## Elastic constant C44 and Debye temperature across crystals that contain titanium

We calculate the elastic constant C44 and Debye temperature of 16 crystals that contain titanium with SevenNet-l3i5, running SevenNet 0.13.0, and collect the results in this table. The formula alone fixes the mean atomic mass, so this column is not a calculated result.

| crystal | mean atomic mass (u) | C44 (GPa) | elastic Debye temperature (K) |
|---|---|---|---|
| TiTa2V2C5 (I4/mmm) | 57.2 | 117.7 | 644.9 |
| TiSi2SnO8 (I-4m2) | 29.2 | 61.8 | 640.2 |
| TiCo2RuSi8 (P4/mmm) | 41.0 | 73.1 | 370.0 |
| ZrTiSn2O6 (P4/mmm) | 47.3 | 58.7 | 493.7 |
| LaTiBiO6 (P312) | 54.6 | 46.4 | 358.6 |
| HfTiGaCuO6 (R3) | 45.6 | 19.8 | 342.0 |
| TiCo6Si6 (P6/mmm) | 43.8 | 80.8 | 554.0 |
| Sr2TiNbO6 (P4/mmm) | 41.2 | 67.3 | 554.3 |
| Ti2GaN (R3m) | 44.9 | 53.9 | 468.2 |
| TiN (WC type) | 30.9 | 82.0 | 837.2 |
| ScTiRuBiO6 (R3) | 49.9 | 33.4 | 313.4 |
| HfTi4NbN6 (P3m1) | 45.6 | 144.2 | 619.8 |
| TiAl6W (P4/mmm) | 49.2 | 54.6 | 349.7 |
| TiCoAuMo (P4mm) | 99.9 | 64.5 | 243.8 |
| Ti3AlO6 (R3) | 26.7 | 62.6 | 583.2 |
| Ba2TiPbO6 (Fm-3m) | 62.6 | 78.8 | 445.6 |

At 837.2 K, the Debye temperature of TiN is the highest in the table. TiCoAuMo sits at the other end with 243.8 K. The Debye temperature and the elastic constant C44 tend to rise together: a higher Debye temperature usually comes with a higher elastic constant C44. TiSi2SnO8 and Ba2TiPbO6 run against this tendency: TiSi2SnO8 has the higher Debye temperature (640.2 K against 445.6 K), yet its elastic constant C44 is lower (61.8 GPa against 78.8 GPa). TiTa2V2C5 and TiSi2SnO8 have nearly the same Debye temperature (644.9 K and 640.2 K) but clearly different elastic constants C44 (117.7 GPa and 61.8 GPa).